# Crystals of space group P-31m that contain sulfur: band gap, volume per atom and density

Here are 6 crystals of space group P-31m that contain sulfur together with their band gap, volume per atom and density. These values are calculated, not measured: the method is PBE, and the program is VASP 6.6.1. The mean atomic mass listed here follows from the formula and does not depend on the calculations.

```
crystal  band gap (eV)  volume per atom (Å³)  mean atomic mass (u)  density (g/cm³)
Be6S              0.00                 10.38                  12.3              2.0
V2MoS6            0.00                 20.15                  43.4              3.6
MgSn3S6           0.26                 24.62                  57.3              3.9
Zr2HfS6           1.16                 25.22                  61.5              4.0
ZrHf2S6           1.33                 25.07                  71.2              4.7
PdPt2S6           1.17                 23.19                  76.5              5.5
```

If we sort by volume per atom, Zr2HfS6 comes out on top with 25.22 Å³ and Be6S ends up last with 10.38 Å³. Now compare band gap with volume per atom. On the whole, the crystals with a larger band gap are also the ones whose volume per atom is larger. A departure from this is found for ZrHf2S6 and Zr2HfS6. Although the band gap of ZrHf2S6 is larger (1.33 eV versus 1.16 eV), its volume per atom is smaller (25.07 Å³ versus 25.22 Å³).